Here we look at 13 crystals of space group I4/mmm. Their density, elastic constant C12 and minimum optical phonon frequency, as listed below, are results of calculations with MACE-MPA-0+D3(BJ), performed in MACE 0.3.16. Only the mean atomic mass is not a calculated quantity here, as it follows from the formula.

<table>
<tr><th>crystal</th><th>density (g/cm³)</th><th>C12 (GPa)</th><th>mean atomic mass (u)</th><th>min. optical phonon at Γ (cm⁻¹)</th></tr>
<tr><td>Li2NiH4</td><td>2.3</td><td>-7.51</td><td>10.94</td><td>295.5</td></tr>
<tr><td>Na4BrCl3</td><td>2.5</td><td>8.46</td><td>34.78</td><td>71.4</td></tr>
<tr><td>Li2PdH4</td><td>3.3</td><td>-7.47</td><td>17.76</td><td>266.9</td></tr>
<tr><td>Cs2RbI3</td><td>3.8</td><td>12.29</td><td>122.00</td><td>13.7</td></tr>
<tr><td>Mg4ZnO5</td><td>4.3</td><td>69.55</td><td>24.26</td><td>126.6</td></tr>
<tr><td>Sr4Sb2O</td><td>4.9</td><td>21.69</td><td>87.14</td><td>64.8</td></tr>
<tr><td>Mg3Zn2Se5</td><td>5.1</td><td>47.29</td><td>59.85</td><td>39.8</td></tr>
<tr><td>Sc2Al2InN5</td><td>5.2</td><td>89.57</td><td>32.87</td><td>-100.0</td></tr>
<tr><td>Sr2SiO4</td><td>5.3</td><td>93.81</td><td>38.19</td><td>145.5</td></tr>
<tr><td>BaLi2Ta2O7</td><td>7.0</td><td>149.46</td><td>52.09</td><td>69.9</td></tr>
<tr><td>La2ZnO4</td><td>7.0</td><td>73.20</td><td>58.17</td><td>35.5</td></tr>
<tr><td>Ba3Lu2O6</td><td>7.2</td><td>109.99</td><td>77.99</td><td>50.1</td></tr>
<tr><td>La2Hf3Ag2O10</td><td>8.1</td><td>48.83</td><td>69.94</td><td>-110.4</td></tr>
</table>

Broadly speaking, the density increases with the elastic constant C12 in this set, so that a higher elastic constant C12 generally means a higher density. Not every crystal fits this picture. For Sr2SiO4 the elastic constant C12 is 93.81 GPa, which is higher than the 48.83 GPa of La2Hf3Ag2O10, but for La2Hf3Ag2O10 the density is 8.1 g/cm³, and that of Sr2SiO4, 5.3 g/cm³, is lower. Another exception is found when Mg4ZnO5 is compared with Mg3Zn2Se5. The elastic constant C12 of Mg4ZnO5 is higher, at 69.55 GPa compared with 47.29 GPa for Mg3Zn2Se5, but its density of 4.3 g/cm³ is lower than the value of 5.1 g/cm³ for Mg3Zn2Se5. Of the crystals in the table, BaLi2Ta2O7 has the highest elastic constant C12, 149.46 GPa, and Li2NiH4 has the lowest, -7.51 GPa. Of the crystals in the table, 7 contain oxygen. Their mean elastic constant C12 is 80.93 GPa, whereas the remaining crystals have a mean of 23.77 GPa.

Beginners should take care when reading the phonon frequencies in this table. A negative entry does not describe an ordinary vibration but stands for an imaginary frequency, which means that the structure is not stable in the form given.